Using VASP with evGW0@r2SCAN, minimum direct gaps were computed for 10 crystals that contain nitrogen, and these values make up the table below. All geometries come from an earlier relaxation with HSE06. Unlike the other columns, the mean atomic mass comes from the chemical formula, not from the calculations.

| crystal | structure | mean atomic mass (u) | minimum direct gap (eV) |
|---|---|---|---|
| YN | rock salt | 51.46 | 1.36 |
| Sc2GaN3 | C2/c | 33.61 | 2.64 |
| Sc2InN3 | C2/c | 41.13 | 2.65 |
| Sc2AlN3 | C2/c | 26.49 | 2.87 |
| Si3Sn3N8 | C2 | 39.46 | 3.11 |
| GaN | wurtzite | 41.87 | 3.55 |
| SiGe5N8 | Pm | 35.95 | 4.84 |
| HfSi5N8 | I-4 | 30.78 | 5.11 |
| SiC2N4 | Pn-3m | 15.45 | 6.29 |
| MgCN2 | R-3m | 16.08 | 6.97 |

Of all entries, MgCN2 shows the largest minimum direct gap (6.97 eV), while YN shows the smallest (1.36 eV). If the rows are compared pairwise, the one with the larger minimum direct gap usually has the lower mean atomic mass. GaN runs against this trend. Its minimum direct gap is larger than that of Sc2GaN3 (3.55 eV against 2.64 eV), yet its mean atomic mass is higher (41.87 u against 33.61 u). Consider the series Sc2AlN3 2.87 eV, Sc2GaN3 2.64 eV, Sc2InN3 2.65 eV. One element moves down its group at each step, yet the minimum direct gap does not change in one direction throughout.